The table below gives the band gaps of 12 crystals that contain lead, calculated with G0W0@PBE in VASP. The geometries were taken from an earlier relaxation with r2SCAN. The mean atomic mass is not a calculated result but follows from the formula.

| crystal | structure | mean atomic mass (u) | band gap (eV) |
|---|---|---|---|
| HfSiGePbO8 | P-1 | 51.20 | 2.393 |
| CaZr2PbO6 | Cmmm | 52.57 | 3.762 |
| LaAlPbO4 | I4mm | 62.44 | 4.254 |
| ZrSn2PbO6 | Fm-3m | 63.18 | 2.236 |
| La2ZrPbO6 | R32 | 67.22 | 2.514 |
| Cs2PbCl6 | Fm-3m | 76.19 | 3.079 |
| Pb2TeO5 | C2/m | 77.75 | 3.381 |
| PbS | rock salt | 119.63 | 0.763 |
| HgPbSe2 | P3m1 | 141.43 | 0.682 |
| Pb2TeSe | P4/mmm | 155.24 | 0.469 |
| YPb3 | Cu3Au type | 177.63 | 0.000 |
| BaPb3 | Cu3Au type | 189.73 | 0.000 |

Taking the 6 crystals that contain oxygen separately gives a mean band gap of 3.090 eV, while the remaining crystals average 0.832 eV. On the whole, a larger band gap goes with a lower mean atomic mass. The tendency does not hold for Pb2TeO5 and HfSiGePbO8. Here the crystal with the larger band gap, Pb2TeO5 (3.381 eV against 2.393 eV), has the higher mean atomic mass (77.75 u against 51.20 u).